For 6 point defects in crystals that contain oxygen, gap between filled and empty levels and maximum atomic spin moment were computed with r2SCAN+D3(BJ), using VASP 6.6.1, and are collected below. The geometries used here come from an earlier relaxation with r2SCAN.

| crystal | crystal structure | defect | gap between filled and empty levels (eV) | max. spin moment of an atom (μB) |
|---|---|---|---|---|
| K2PO3F | Pnma | K vacancy (8-fold site), cell of 27 atoms | 0.000 | 0.139 |
| Na2MgC2O6 | R-3 | Pb-doped, cell of 44 atoms | 1.060 | 0.202 |
| MgO | rock salt | Cu-doped, cell of 32 atoms | 0.000 | 0.644 |
| Al4GeO8 | C2/m | Al vacancy (4-fold site), cell of 25 atoms | 0.595 | 0.680 |
| Li2O | Pnma | 12.5% P | 0.071 | 0.325 |
| MgZn2O3 | R3 | Mg vacancy (site 1 of 2), cell of 23 atoms | 0.000 | 0.333 |

Across these crystals, maximum atomic spin moment and gap between filled and empty levels do not follow each other in any evident way.